We calculated the density of states near the Fermi level and substitution energy of 10 point defects in crystals that contain iridium with PBEsol, using GPAW 26.7.0, and collected the results in the table below.

\begin{tabular}{lrrrr}
\hline
crystal & crystal structure & defect & DOS within 0.4 eV of the Fermi level (states/eV per atom) & substitution energy (eV) \\
\hline
TiIrO4 & P-42\_1m & Cr-doped, cell of 24 atoms & 0.397 & 3.25 \\
BaGa6Ir & P4/mmm & K-doped, cell of 32 atoms & 0.390 & 1.72 \\
Zn11Ir2 & I-43m & Fe-doped, cell of 26 atoms & 0.339 & 0.91 \\
Al4CuIr & I422 & Ni-doped, cell of 24 atoms & 0.389 & 0.58 \\
SrIr2 & cubic Laves & Ag-doped, cell of 24 atoms & 0.843 & -0.11 \\
LaIn5Ir & P4/mmm & Pt-doped, cell of 28 atoms & 0.382 & -0.63 \\
PdIrGe & P4/nmm & Si-doped, cell of 24 atoms & 0.674 & -0.85 \\
LiBeCuIr & F-43m & Pt-doped, cell of 32 atoms & 0.295 & -0.86 \\
RhIrO4 & Cmmm & V-doped, cell of 24 atoms & 0.478 & -4.50 \\
IrO2 & Pa-3 & Nb-doped, cell of 24 atoms & 0.484 & -5.59 \\
\hline
\end{tabular}

The extremes of the substitution energy were 3.25 eV for Cr-doped TiIrO4 and -5.59 eV for Nb-doped IrO2. The density of states near the Fermi level and the substitution energy did not follow each other in any evident way. The 3 crystals that contain oxygen had a mean substitution energy of -2.28 eV, compared with 0.11 eV for the others. All defects were neutral. Defect energies were calculated with the pure elements as the source and sink of exchanged atoms.